### Sheets that contain oxygen compared by mean nearest-neighbour distance and band gap

We report here the mean nearest-neighbour distance and band gap of 7 sheets that contain oxygen. Each value comes from a rev-vdW-DF2 calculation run in VASP.

\begin{tabular}{lrrr}
\hline
crystal & form & mean nearest-neighbour distance (Å) & band gap (eV) \\
\hline
AlGaO3 & single layer & 1.83 & 1.469 \\
CoO2 & parallel, O over a deeper O & 1.87 & 0.000 \\
NiSO & turned 180°, O over S & 1.89 & 0.000 \\
V2PbO6 & single layer & 1.79 & 2.204 \\
NiO2 & 2 layers & 1.88 & 0.962 \\
GeSiO3 & single layer & 1.83 & 4.240 \\
IrO2 & turned 180°, O over a deeper O & 2.03 & 0.000 \\
\hline
\end{tabular}

The band gap and the mean nearest-neighbour distance tend to move in opposite directions: a larger band gap usually comes with a smaller mean nearest-neighbour distance. Not every pair follows the rule. For NiO2 the band gap is 0.962 eV and for CoO2 it is 0.000 eV, yet the mean nearest-neighbour distance of NiO2 (1.88 Å) is larger than that of CoO2 (1.87 Å). At the upper end of the mean nearest-neighbour distance column stands IrO2 with 2.03 Å. At the lower end stands V2PbO6 with 1.79 Å.